Table of band gap and effective electron mass for 15 crystals that contain lead. The calculations were done in SIESTA with vdW-DF-C09. All geometries had been relaxed with PBEsol before this step. For the mean atomic mass, the formula is all we need, so it isn't a result of the calculations.

| crystal | structure | band gap (eV) | mean atomic mass (u) | electron mass (mₑ) |
|---|---|---|---|---|
| Pb5Te2Se2S | R3m | 0.5 | 148 | 0.1 |
| Tl2SnPbIBr5 | Pmmm | 0.5 | 126 | 0.1 |
| Rb2SnPbIBr5 | Pmmm | 0.7 | 102 | 0.1 |
| K2SnPbIBr5 | Pmmm | 0.6 | 93 | 0.1 |
| SnPbO3 | cubic perovskite | 1.1 | 75 | 0.2 |
| ZrSnPb2O6 | Fm-3m | 2.5 | 72 | 0.3 |
| BaSn2PbO6 | P4/mmm | 0.8 | 68 | 0.2 |
| ZrTiPb2O6 | Amm2 | 2.2 | 65 | 0.3 |
| SrZrSnPbO6 | I-4 | 3.3 | 60 | 0.4 |
| Sr2ZrPbO6 | P4/m | 1.3 | 57 | 0.3 |
| CdPbSb4O12 | P-31m | 1.8 | 55 | 0.3 |
| SrPbSb4O12 | P-31m | 2.4 | 54 | 0.4 |
| ZnPbSb4O12 | P-31m | 1.8 | 53 | 0.3 |
| CaPbSb4O12 | P-31m | 2.4 | 51 | 0.4 |
| MgPbSb4O12 | P-31m | 2.3 | 51 | 0.4 |

Mean band gap: 2.0 eV for the 11 crystals that contain oxygen, 0.6 eV for all others. In most cases the crystal with the larger band gap also has the larger effective electron mass. Compare ZrSnPb2O6 with MgPbSb4O12: band gap is 2.5 eV and 2.3 eV, effective electron mass is 0.3 mₑ and 0.4 mₑ. So ZrSnPb2O6 has the larger band gap but the smaller effective electron mass.